**Summary of substitution energy and change in volume per atom for point defects in crystals that contain oxygen**

The table below lists the substitution energy and change in volume per atom of 20 point defects in crystals that contain oxygen. All values were calculated with PBE in Quantum ESPRESSO.

```
crystal     crystal structure                                                               defect  substitution energy (eV)  change in volume (%)
SrSnO3       cubic perovskite                                           Hf-doped, cell of 40 atoms                     −6.29                  0.36
Al2GaInO6                  R3                                           Sc-doped, cell of 40 atoms                     −4.00                  1.24
NiO                      R-3m                                           Ga-doped, cell of 28 atoms                     −1.29                  1.24
MnPbO4                   Cmmm  Cr-doped, −1.2% biaxial strain in the (001) plane, cell of 24 atoms                     −0.58                  0.26
Sr3Ti2SnO9             P4/mmm                                            F-doped, cell of 30 atoms                     −0.26                  1.38
WO3                      Im-3                                           Nb-doped, cell of 32 atoms                     −0.07                  1.16
LiTiO2                 P4/mmm                                            F-doped, cell of 32 atoms                      0.36                  1.01
ZrTiPb2O6                P4mm                                           Bi-doped, cell of 40 atoms                      1.20                 −0.31
RhO2                 P4_2/mnm                                           Cl-doped, cell of 24 atoms                      2.14                  4.31
ZrHf2TiO8               I-42m                                           Sc-doped, cell of 48 atoms                      2.56                 −0.03
IrO2                 P4_2/mnm                                            H-doped, cell of 24 atoms                      2.67                 −0.87
TiTa2NiO8                Imm2                                           Mo-doped, cell of 36 atoms                      3.27                 −0.90
TaInSi2O8               I-4m2                                           Cd-doped, cell of 48 atoms                      3.42                  0.74
Cd2SnO4                  Imma                                            P-doped, cell of 28 atoms                      4.26                  3.39
ZnO                 rock salt                                            N-doped, cell of 32 atoms                      4.46                  0.04
La2O3                   P-3m1                                           Cl-doped, cell of 30 atoms                      4.60                  3.94
ScInO3                    R32                                           Hg-doped, cell of 40 atoms                      4.65                  0.98
Mg5ZnO6                  P2/m                                           Sb-doped, cell of 48 atoms                      5.06                  4.37
LaTaO4                 Cmc2_1                                            N-doped, cell of 24 atoms                      5.58                 −0.20
SrTiO3       cubic perovskite                                           Fe-doped, cell of 40 atoms                      6.13                 −0.63
```

No consistent pattern links the substitution energy to the change in volume per atom here. The highest substitution energy in the table belongs to Fe-doped SrTiO3 (6.13 eV), and the lowest belongs to Hf-doped SrSnO3 (−6.29 eV).

For these defects, which are neutral, the energies are based on exchanging atoms with the pure elements.